On the defect formation energy, outward shift of the neighbours and maximum shift of a host atom of point defects in crystals that contain gallium

In this section we turn to 8 point defects in crystals that contain gallium, whose defect formation energy, outward shift of the neighbours and maximum shift of a host atom were calculated with PET-OMAD-S using UPET and are set out in the table below.

| crystal | crystal structure | defect | defect formation energy (eV) | mean outward shift of neighbours (Å) | max. shift of a host atom (Å) |
|---|---|---|---|---|---|
| Sc2AlGaN4 | R3m | Sc-on-Ga antisite, cell of 32 atoms | -3.670 | 0.05 | 0.1 |
| Li2GaRh | F-43m | Rh-on-Ga antisite, cell of 32 atoms | 1.712 | 0.01 | 0.0 |
| Al11Ga | Amm2 | Ga-on-Al antisite (site 8 of 8), cell of 36 atoms | 0.041 | 0.01 | 0.0 |
| Al2GaSb2As | Imm2 | Ga-on-As antisite, cell of 30 atoms | 2.038 | -0.02 | 0.1 |
| Ga8SbAs6P | Pmm2 | P-on-As antisite (site 3 of 3), cell of 32 atoms | -0.103 | -0.07 | 0.1 |
| AlGaInSb3 | Cm | Ga-on-In antisite, cell of 36 atoms | -0.060 | -0.13 | 0.1 |
| GaInP2 | R3m | Ga-on-In antisite, cell of 28 atoms | -0.492 | -0.14 | 0.2 |
| GaIn2Sb3 | P3m1 | In vacancy (site 2 of 2), cell of 23 atoms | 2.147 | -0.49 | 0.5 |

Comparing the outward shift of the neighbours with the maximum shift of a host atom, one finds that a larger outward shift of the neighbours goes with a smaller maximum shift of a host atom in most of the table. A departure from this tendency is seen for the Sc-on-Ga antisite in Sc2AlGaN4 and the Rh-on-Ga antisite in Li2GaRh. Of the two, the Sc-on-Ga antisite in Sc2AlGaN4 has the larger outward shift of the neighbours, 0.05 Å compared with 0.01 Å, whereas its maximum shift of a host atom, 0.1 Å, is larger than the 0.0 Å of the Rh-on-Ga antisite in Li2GaRh. Only neutral defects are treated, and each energy is for atoms exchanged with the pure elements.